## Crystals of space group P4/mmm that contain lead and their minimum optical phonon frequency, elastic constant C13 and volume per atom

The minimum optical phonon frequency, elastic constant C13 and volume per atom of 12 crystals of space group P4/mmm that contain lead follow. They were calculated with UPET, using PET-OMat-S.

```
crystal     min. optical phonon at Γ (cm⁻¹)  C13 (GPa)  volume per atom (Å³)
Al7Pb                                  64.8       45.3                18.878
NdSn2Pb                                57.8       45.7                28.341
YCoPb5                                 16.2       37.3                26.828
TiNbPb2O6                             −46.6      110.2                13.268
Mg4PbBi2P2                            −58.3       21.8                28.739
NbAlPb2O6                             −79.2      110.3                12.670
Sr2HfPbO6                             −88.2       66.7                14.880
Cs2GePbI6                            −117.8        6.8                48.093
GePb3Se4                             −121.0       14.4                28.444
SnPb3Te2S2                           −123.3       15.8                31.099
TiMnPb2O6                            −157.2      104.9                12.246
GePb3S4                              −158.7       17.4                25.543
```

Of all entries, NbAlPb2O6 has the highest elastic constant C13: 110.3 GPa. At the other end is Cs2GePbI6, with 6.8 GPa. In most cases a higher elastic constant C13 goes with a smaller volume per atom. This is a tendency, not a law. Compare NdSn2Pb and GePb3S4. The elastic constant C13 of NdSn2Pb is higher: 45.7 GPa against 17.4 GPa. But its volume per atom is larger: 28.341 Å³ against 25.543 Å³. The mean elastic constant C13 is 98.0 GPa for the 4 crystals that contain oxygen, and 25.6 GPa for the rest. In this table a negative frequency stands for an imaginary one. An imaginary frequency means the structure is not stable in this form.